Crystals of space group R3m: band gap and volume per atom

Let us work through a set of 9 crystals of space group R3m. Their band gap and volume per atom were calculated with the unnamed plane-wave code at the r2SCAN level and are listed below. Unlike the other columns, the mean atomic mass was not calculated with the method above but worked out from the formula.

| crystal | mean atomic mass (u) | band gap (eV) | volume per atom (Å³) |
|---|---|---|---|
| YSc2AlN4 | 32.7 | 0.592 | 11.393 |
| Al3In2As2P3 | 55.3 | 1.243 | 23.486 |
| Zn2SeS | 60.4 | 2.059 | 21.126 |
| GaCuTe2 | 97.1 | 0.000 | 27.515 |
| HfNb2VC4 | 57.9 | 0.000 | 10.961 |
| MoSi7C8 | 24.3 | 0.000 | 10.649 |
| Si5Ge4C | 44.3 | 0.000 | 19.148 |
| K4ZnBiAs | 72.2 | 0.904 | 40.573 |
| CuAg3Ge4P4S4 | 58.1 | 0.000 | 20.807 |

Now compare mean atomic mass with volume per atom. On the whole, the crystals with a higher mean atomic mass are also the ones whose volume per atom is larger. A departure from this is found for HfNb2VC4 and Si5Ge4C. Although the mean atomic mass of HfNb2VC4 is higher (57.9 u versus 44.3 u), its volume per atom is smaller (10.961 Å³ versus 19.148 Å³). Here is one more exception to the tendency. Compare CuAg3Ge4P4S4 (mean atomic mass: 58.1 u, volume per atom: 20.807 Å³) with Al3In2As2P3 (mean atomic mass: 55.3 u, volume per atom: 23.486 Å³). Of the two, CuAg3Ge4P4S4 has the higher mean atomic mass, but its volume per atom is smaller. The 3 crystals that contain carbon have a mean volume per atom of 13.586 Å³. For the others, the mean is 24.150 Å³.

Calculations like these do not show whether all of these crystals can be made, and some of them exist only on paper.